For 10 films that contain aluminium I calculated the minimum direct gap, electron affinity and mean nearest-neighbour distance with PBE in VASP. The results are in the table that follows.

| crystal | crystal structure | film | minimum direct gap (eV) | electron affinity (eV) | mean nearest-neighbour distance (Å) |
|---|---|---|---|---|---|
| HfAl2CdO6(11-20) | P-3m1 | 5.1 Å | 2.47 | 3.3 | 1.8647 |
| GaAlP2(11-20) | R3m | 3.9 Å | 2.18 | 3.7 | 2.3017 |
| Al2Ga3P5(11-20) | R3m | 3.9 Å | 2.14 | 3.7 | 2.3036 |
| Al2AsP(11-20) | P3m1 | 6.0 Å | 1.40 | 4.5 | 2.3748 |
| AlGa4Sb5(100) | Imm2 | 4.4 Å | 1.30 | 3.9 | 2.6436 |
| Al3Ga2As5(100) | – | 8 Å, As at the surface | 1.17 | 4.0 | 2.4619 |
| GaAlAs2(11-20) | – | 10 Å, As at the surface | 1.04 | 4.3 | 2.4701 |
| GaAlSb2(010) | Cm | 11.0 Å | 0.69 | 4.1 | 2.6805 |
| AlInBAs3(11-20) | P3m1 | 5.9 Å | 0.50 | 4.3 | 2.2810 |
| AlGaPN(11-20) | P3m1 | 10.6 Å | 0.42 | 4.6 | 2.0003 |

No crystal in the table exceeds HfAl2CdO6(11-20) in minimum direct gap (2.47 eV), and none falls below AlGaPN(11-20) (0.42 eV). In general, a larger minimum direct gap goes with a smaller electron affinity in this set, with some exceptions. An example against the trend: Al2AsP(11-20) has a larger minimum direct gap than GaAlSb2(010), 1.40 eV compared with 0.69 eV, and still a larger electron affinity, 4.5 eV compared with 4.1 eV.